I calculated the minimum optical phonon frequency, volume per atom and maximum zone-centre phonon frequency without LO shift of 19 crystals of space group P-6m2 with PET-MAD-S 1.6 in UPET, and the table below lists the results.

```
crystal    min. optical phonon at Γ (cm⁻¹)  volume per atom (Å³)  max. phonon at Γ, no LO shift (cm⁻¹)
W2SiC                                139.7                  12.5                                   620
V2SiS2N2                             125.5                  11.5                                   974
Ta2VN3                               123.2                  10.1                                   839
CuPd2Sb                              119.5                  18.1                                   214
Ni2SeS                                98.3                  14.2                                   249
Ta2SeS                                89.4                  16.2                                   308
Sc2AgSnN4                             89.3                  13.8                                   556
TaNb2C3                               87.6                  13.1                                   693
TaWMo2C4                              86.6                  12.3                                   738
Ca2Y2Sb2C                             70.2                  29.2                                   414
AlMo4SiN2                             67.7                  12.4                                   574
BaAgBi                                52.6                  33.7                                   134
RbPb2PBr2                             31.1                  32.3                                   224
ZrW9                                 -43.8                  16.8                                   210
InCu3AuBi                            -44.7                  18.1                                   178
LiY6Al                               -48.0                  27.8                                   303
Pt4GeSn                              -57.8                  16.2                                   221
Cu6SeC                              -292.3                  12.8                                   707
Ti2P4S                              -309.0                  21.9                                   466
```

Where the maximum zone-centre phonon frequency without LO shift is higher, the volume per atom tends to be smaller, with some exceptions. Ca2Y2Sb2C does not fit this: its maximum zone-centre phonon frequency without LO shift is higher than that of ZrW9 (414 cm⁻¹ against 210 cm⁻¹), yet its volume per atom is larger (29.2 Å³ against 16.8 Å³). A further exception appears when I compare Ti2P4S with Pt4GeSn. Ti2P4S has the higher maximum zone-centre phonon frequency without LO shift of the two, 466 cm⁻¹ against 221 cm⁻¹, yet the volume per atom of Ti2P4S is larger, with 21.9 Å³ against 16.2 Å³ for Pt4GeSn. The 4 crystals that contain nitrogen have a mean volume per atom of 11.9 Å³, the others one of 19.7 Å³. The volume per atom ranges from 10.1 Å³ for Ta2VN3 to 33.7 Å³ for BaAgBi. Ta2SeS and LiY6Al have nearly the same maximum zone-centre phonon frequency without LO shift (308 cm⁻¹ and 303 cm⁻¹), but clearly different values of volume per atom: 16.2 Å³ and 27.8 Å³.

I list imaginary phonon frequencies as negative numbers in the table. Where one appears, the structure is not stable in the form given here.